## Calculated formation energy and Poisson's ratio across crystals that contain indium

The table below lists the formation energy and Poisson's ratio of 8 crystals that contain indium, all calculated with MACE-MPA-0 in MACE.

| crystal | formation energy (eV/atom) | Poisson's ratio |
|---|---|---|
| ScInB2O6 (R-3) | −2.70 | 0.293 |
| InCuSnBi (P3m1) | 0.06 | 0.374 |
| AlIn2RuO6 (R-3) | −1.74 | 0.321 |
| Al2In4Sb3As3 (C2) | −0.21 | 0.308 |
| LuGaIn2O6 (R3) | −2.28 | 0.317 |
| CsInS2 (I4/mcm) | −0.91 | 0.266 |
| AlIn6As7 (Cm) | −0.27 | 0.323 |
| In2TeSe (P4/mmm) | −0.13 | 0.327 |

No crystal here has a Poisson's ratio above that of InCuSnBi, 0.374, and none falls below that of CsInS2, 0.266. Where the Poisson's ratio is higher, the formation energy tends to be higher too. Compare AlIn2RuO6 with Al2In4Sb3As3. The Poisson's ratio is higher for AlIn2RuO6, 0.321 against 0.308, and still the formation energy of AlIn2RuO6 is lower: −1.74 eV/atom against −0.21 eV/atom. With a Poisson's ratio of 0.321 against 0.323, AlIn2RuO6 and AlIn6As7 look alike, yet their formation energies differ clearly: −1.74 eV/atom for AlIn2RuO6, −0.27 eV/atom for AlIn6As7.